### Computed lattice parameter b, lattice parameter a, density and band gap for a set of crystals of space group P2_1

The table lists the lattice parameter b, lattice parameter a, density and band gap of 8 crystals of space group P2_1, which I calculated with r2SCAN+rVV10 in the unnamed plane-wave code.

<table>
<tr><th>crystal</th><th>b (Å)</th><th>a (Å)</th><th>density (g/cm³)</th><th>band gap (eV)</th></tr>
<tr><td>Co2SiGe</td><td>4.4677</td><td>4.4663</td><td>8.1</td><td>0.00</td></tr>
<tr><td>Ni2SiGe</td><td>4.5133</td><td>4.5719</td><td>7.6</td><td>0.00</td></tr>
<tr><td>NiRuGe2</td><td>4.7710</td><td>4.6970</td><td>9.5</td><td>0.00</td></tr>
<tr><td>Ru2SiGe</td><td>4.7679</td><td>4.7593</td><td>9.3</td><td>0.21</td></tr>
<tr><td>Pd2SiGe</td><td>4.6425</td><td>4.9005</td><td>8.5</td><td>0.00</td></tr>
<tr><td>YTaO4</td><td>5.1791</td><td>5.1344</td><td>7.9</td><td>3.58</td></tr>
<tr><td>YNbO4</td><td>5.1859</td><td>5.1718</td><td>5.7</td><td>3.03</td></tr>
<tr><td>GeSnF4</td><td>4.5855</td><td>5.2053</td><td>4.6</td><td>3.98</td></tr>
</table>

The lattice parameter a ranges from 4.4663 Å for Co2SiGe to 5.2053 Å for GeSnF4. Crystals with a larger lattice parameter a mostly have a larger band gap as well. Compared with Ru2SiGe, Pd2SiGe has a larger lattice parameter a (4.9005 Å against 4.7593 Å) and still a band gap that is smaller (0.00 eV against 0.21 eV). The 4 crystals that contain silicon have a mean lattice parameter a of 4.6745 Å, the others one of 5.0521 Å.